This table covers 8 crystals of three elements. For each, the shear modulus, effective hole mass and elastic constant C13 were computed with PBEsol. VASP 6.6.1 was used.

| crystal | structure | shear modulus (GPa) | hole mass (mₑ) | C13 (GPa) |
|---|---|---|---|---|
| MgZn3Se4 | P-4m2 | 23.91 | 0.28 | 50.2 |
| Mg2AsI | P3m1 | 8.96 | 0.29 | 8.9 |
| KYSe2 | R-3m | 25.05 | 0.42 | 22.5 |
| CaHfS3 | P3m1 | 23.34 | 0.57 | 55.6 |
| LiPt2S3 | R-3m | 14.62 | 0.73 | 28.5 |
| Si5PbN8 | R-3m | 188.80 | 0.95 | 101.2 |
| Al3GaO6 | R-3 | 111.17 | 1.84 | 77.9 |
| SrPbF4 | R-3m | 28.67 | 4.71 | 58.0 |

When the crystals are compared, a larger effective hole mass is usually matched by a higher elastic constant C13. Against this tendency, the elastic constant C13 of KYSe2 (22.5 GPa) is lower than that of MgZn3Se4 (50.2 GPa), although KYSe2 has a larger effective hole mass (0.42 mₑ against 0.28 mₑ). The same kind of deviation is also seen when SrPbF4 is compared with Si5PbN8. A larger effective hole mass is computed for SrPbF4 (4.71 mₑ against 0.95 mₑ). Even so, a lower elastic constant C13 is computed for SrPbF4 (58.0 GPa) than for Si5PbN8 (101.2 GPa). The effective hole mass ranges from 0.28 mₑ for MgZn3Se4 to 4.71 mₑ for SrPbF4.